# The minimum optical phonon frequency and Young's modulus of crystals that contain indium

This table holds calculated values, not measured ones: the minimum optical phonon frequency and Young's modulus of 10 crystals that contain indium, obtained with GFN1-xTB in tblite.

| crystal | structure | min. optical phonon at Γ (cm⁻¹) | Young's modulus (GPa) |
|---|---|---|---|
| Ga3In2P5 | C2 | 79.7 | 90 |
| In5BP6 | Cm | 48.6 | 78 |
| Ga2In3As2P3 | Imm2 | 35.3 | 72 |
| In7AsP6 | Cm | 35.0 | 62 |
| Ga2InAs3 | I-4m2 | 34.9 | 62 |
| In6AsP5 | Pmm2 | 34.9 | 59 |
| In7As3P4 | Cm | 26.6 | 54 |
| In7As2P5 | Imm2 | 21.3 | 59 |
| In3TlAs4 | P3m1 | 18.1 | 43 |
| In7As2P3N2 | Cm | 17.6 | 47 |

As a tendency, the Young's modulus and the minimum optical phonon frequency rise together in this table. Compare In7As2P5 with In7As3P4. Although In7As2P5 has the higher Young's modulus, 59 GPa against 54 GPa, its minimum optical phonon frequency of 21.3 cm⁻¹ is lower than that of In7As3P4, 26.6 cm⁻¹.

The highest Young's modulus in the table belongs to Ga3In2P5, at 90 GPa, and the lowest to In3TlAs4, at 43 GPa. If I take the 3 crystals that contain gallium, their Young's moduli average 75 GPa. For the rest of the table the average is 57 GPa.